We ran PBEsol calculations in GPAW for 9 films that contain niobium. The table shows the resulting mean nearest-neighbour distance and work function.

<table>
<tr><th>crystal</th><th>crystal structure</th><th>film</th><th>mean nearest-neighbour distance (Å)</th><th>work function (eV)</th></tr>
<tr><td>Ti2NbAl3(10-10)</td><td>P-3m1</td><td>15.6 Å</td><td>2.656</td><td>4.09</td></tr>
<tr><td>TaNbAl6(010)</td><td>C2/m</td><td>3.8 Å</td><td>2.651</td><td>4.25</td></tr>
<tr><td>TaNbGe4(0001)</td><td>–</td><td>9 Å, Nb at the surface</td><td>2.630</td><td>4.25</td></tr>
<tr><td>KLiNb2Se4(11-20)</td><td>P-3m1</td><td>5.3 Å</td><td>2.604</td><td>3.92</td></tr>
<tr><td>TaNbSi4(0001)</td><td>–</td><td>9 Å, Nb at the surface</td><td>2.563</td><td>4.09</td></tr>
<tr><td>NbP(110)</td><td>I4_1md</td><td>4.7 Å</td><td>2.484</td><td>4.70</td></tr>
<tr><td>NbW2(10-10)</td><td>CdI2 type</td><td>3.9 Å</td><td>2.482</td><td>4.45</td></tr>
<tr><td>NbS(11-20)</td><td>WC type</td><td>4.9 Å</td><td>2.469</td><td>3.97</td></tr>
<tr><td>Ta3Nb2C5(001)</td><td>–</td><td>11 Å, Nb at the surface</td><td>2.173</td><td>3.70</td></tr>
</table>

Of all crystals in the table, Ti2NbAl3(10-10) has the largest mean nearest-neighbour distance (2.656 Å). Ta3Nb2C5(001) has the smallest mean nearest-neighbour distance (2.173 Å). In this table, mean nearest-neighbour distance and work function show no clear relation.